The table lists the substitution energy, change in volume per atom and distance to the site's neighbours of 11 point defects in crystals that contain zirconium, all calculated with SevenNet-0+D3(BJ) in SevenNet.

```
crystal	crystal structure	defect	substitution energy (eV)	change in volume (%)	mean distance to neighbours (Å)
ZrHfS4	P-3m1	Sb-doped, cell of 24 atoms	3.838	-0.434	2.598
ZrSiTe	P4/nmm	P-doped, cell of 48 atoms	0.158	-1.157	2.607
ZrHf2Se3S3	P3m1	Sb-doped, cell of 36 atoms	2.844	3.645	2.901
ZrSnS4	P2/m	As-doped, cell of 24 atoms	1.761	0.048	2.728
ZrHf3Se5S3	Cm	Br-doped, cell of 24 atoms	-0.492	0.441	2.729
ZrTi2Pb3O9	Pmm2	Sb-doped, cell of 30 atoms	0.443	-1.712	2.569
ZrHf2Se4S2	Cm	N-doped, cell of 27 atoms	0.530	-0.122	2.057
ZrSnSe4	P-3m1	Ga-doped, cell of 24 atoms	0.012	-0.811	2.615
ZrSe2	CdI2 type	Cl-doped, +0.75% biaxial strain in the (0001) plane, cell of 27 atoms	-0.895	0.041	2.690
ZrHf3Te3Se5	Pm	I-doped, cell of 24 atoms	-0.004	2.168	2.955
ZrZnO3	R3c	Al-doped, cell of 40 atoms	-3.128	-0.716	1.886
```

Of the crystals in the table, I-doped ZrHf3Te3Se5 had the largest distance to the site's neighbours, at 2.955 Å, and Al-doped ZrZnO3 the smallest, at 1.886 Å. In most cases, a larger change in volume per atom went with a larger distance to the site's neighbours. N-doped ZrHf2Se4S2 and P-doped ZrSiTe went against this. With a change in volume per atom of -0.122 %, N-doped ZrHf2Se4S2 exceeded P-doped ZrSiTe, at -1.157 %, yet the distance to the site's neighbours of N-doped ZrHf2Se4S2 was 2.057 Å and thus smaller than the 2.607 Å of P-doped ZrSiTe.

Defect energies were for neutral defects, with atoms exchanged with the pure elements.